### Calculated effective electron mass and minimum direct gap of crystals of three elements

Listed here are effective electron mass and minimum direct gap for 10 crystals of three elements. They were obtained from calculations with GPAW 26.7.0 at the GLLB-SC level. All calculations used geometries relaxed beforehand with rev-vdW-DF2. The mean atomic mass is not a calculated quantity. It follows directly from the chemical formula.

| crystal | electron mass (mₑ) | mean atomic mass (u) | minimum direct gap (eV) |
|---|---|---|---|
| AlBN2 (Amm2) | 0.46 | 16.5 | 5.45 |
| Mg3GeO4 (Cm) | 0.56 | 26.2 | 4.38 |
| GeSiO3 (R-3) | 1.03 | 29.7 | 5.57 |
| MgSnO2 (Aem2) | 0.44 | 43.8 | 2.91 |
| CdSnO2 (P4/nmm) | 0.53 | 65.8 | 1.92 |
| Ge4Se3S (Pm) | 0.26 | 69.9 | 1.64 |
| SnPbBr4 (C2/m) | 0.51 | 107.6 | 3.82 |
| Pb2SO (P-4m2) | 0.21 | 115.6 | 1.25 |
| CdSnI4 (C2/m) | 0.80 | 123.1 | 2.90 |
| ZnPbTe2 (P3m1) | 0.33 | 131.9 | 1.31 |

In general, the effective electron mass is larger where the minimum direct gap is larger. The relation is a tendency, not a rule. The tendency does not hold for AlBN2 compared with CdSnI4. With a larger minimum direct gap (5.45 eV, against 2.90 eV for CdSnI4), AlBN2 has a smaller effective electron mass, 0.46 mₑ against 0.80 mₑ.

The same inconsistency appears for MgSnO2 relative to CdSnO2. MgSnO2 has the larger minimum direct gap (2.91 eV vs. 1.92 eV), whereas its effective electron mass is smaller (0.44 mₑ vs. 0.53 mₑ). A similar minimum direct gap does not imply a similar effective electron mass: MgSnO2 and CdSnI4 have minimum direct gaps of 2.91 eV and 2.90 eV, but effective electron masses of 0.44 mₑ and 0.80 mₑ.